**Calculated surface energy and electron affinity of films with (110) faces that contain tellurium**

The surface energy and electron affinity of 14 films with (110) faces that contain tellurium are listed below. They were computed with GPAW, using PBE.

| crystal | crystal structure | film | surface energy (J/m²) | electron affinity (eV) |
|---|---|---|---|---|
| SrTe(110) | rock salt | 4.8 Å | 0.46 | 2.4 |
| Li2Te(110) | antifluorite | 11.5 Å | 0.32 | 2.5 |
| CsKTe3(110) | Cmc2_1 | 6.9 Å | 0.13 | 3.2 |
| ScCoTe(110) | half-Heusler | 8.6 Å | 1.29 | 3.4 |
| Pb5TeS4(110) | C2/m | 8.2 Å | 0.29 | 3.5 |
| ZnTe(110) | zinc blende | 6.6 Å | 0.27 | 3.6 |
| PbTe(110) | rock salt | 4.6 Å | 0.16 | 3.6 |
| LiGaTe2(110) | I-42d | 4.5 Å | 0.24 | 3.7 |
| SnTe(110) | rock salt | 9.0 Å | 0.19 | 4.0 |
| Pb2TeS(110) | P4/mmm | 9.5 Å | 0.16 | 4.1 |
| AgInTe2(110) | I-42d | 7.0 Å | 0.23 | 4.1 |
| Sb4Te3Se3(110) | C2/m | 7.0 Å | 0.13 | 4.2 |
| ZrGeTe4(110) | Cmc2_1 | 7.7 Å | 0.50 | 4.3 |
| HfReTe2S2(110) | Imm2 | 5.3 Å | 0.37 | 4.6 |

In this table, the electron affinity and the surface energy show no clear relation. The electron affinity of HfReTe2S2(110) is 4.6 eV, the largest in the table. The electron affinity of SrTe(110) is 2.4 eV, the smallest.